### Crystals that contain bromine: elastic constant C44 and bulk modulus

This table reports calculated elastic constant C44 and bulk modulus for 14 crystals that contain bromine. The calculations were made with PET-OMat-S in UPET 0.3.1. The mean atomic mass is fixed by the formula of each crystal and is therefore not a calculated result.

```
crystal	structure	mean atomic mass (u)	C44 (GPa)	bulk modulus (GPa)
Na3I2Br	P-6m2	67.11	4.5	16.03
La3ScBr3	Pm-3m	100.20	13.8	34.45
WSBr	F-43m	98.60	34.9	48.40
HfBrCl	P4/nmm	97.95	51.9	79.27
Li3BrCl2	I4/mmm	28.60	22.5	28.59
CsRbSn2Br6	P4/mmm	93.52	4.1	19.15
Cs2AgSbBr6	Fm-3m	97.49	8.2	22.66
Cs2CuPbBr6	Fm-3m	101.60	9.9	23.95
Cs2NiBrCl5	I4mm	64.63	3.6	11.26
Ca4GeBr4	P-43m	61.40	0.9	25.83
Mg2AsBr	R3m	50.86	6.2	21.28
Cu3Ag2BrCl4	R3m	62.81	7.8	39.50
Rb4CuPBr3	P-6m2	75.12	4.4	13.70
Rb2WBr6	Fm-3m	92.69	5.8	8.96
```

As a tendency, the elastic constant C44 and the bulk modulus rise together: the crystals whose elastic constant C44 is higher are mostly those whose bulk modulus is higher. Compared with Ca4GeBr4, Rb2WBr6 has a higher elastic constant C44, 5.8 GPa against 0.9 GPa. Its bulk modulus, however, is lower: 8.96 GPa for Rb2WBr6 and 25.83 GPa for Ca4GeBr4. The bulk modulus ranges from 8.96 GPa for Rb2WBr6 to 79.27 GPa for HfBrCl. Such calculations cannot establish that all of these crystals can be made. Some of them have only been described on paper.